Calculated values of surface energy and mean nearest-neighbour distance for 8 films that contain silicon are given below. All runs used SevenNet-0 in SevenNet 0.13.0.

```
crystal           crystal structure    film  surface energy (J/m²)  mean nearest-neighbour distance (Å)
CoRuSi2(100)                   P2_1   9.2 Å                    1.9                                2.318
NiPtSi2(010)                 Pmc2_1  11.7 Å                    1.6                                2.337
CoSi2(110)                 fluorite   9.4 Å                    1.0                                2.275
NiPdSiGe(100)                Pmn2_1   3.4 Å                    0.9                                2.293
PdPtSi2(100)                 Pmn2_1   5.3 Å                    0.8                                2.394
In2Si2O7(110)                  C2/m  15.6 Å                    0.7                                1.735
Si2GeSnC2(11-20)               P3m1   5.2 Å                    0.6                                1.954
SiGeO4(100)                    P2_1   4.4 Å                    0.4                                1.659
```

Crystals with a higher surface energy mostly had a larger mean nearest-neighbour distance as well. One case ran the other way: CoRuSi2(100), with the higher surface energy (1.9 J/m² against 0.8 J/m² for PdPtSi2(100)), had a mean nearest-neighbour distance of 2.318 Å, smaller than the 2.394 Å of PdPtSi2(100). The 3 crystals that contain germanium had a mean surface energy of 0.6 J/m². The others had a mean of 1.2 J/m².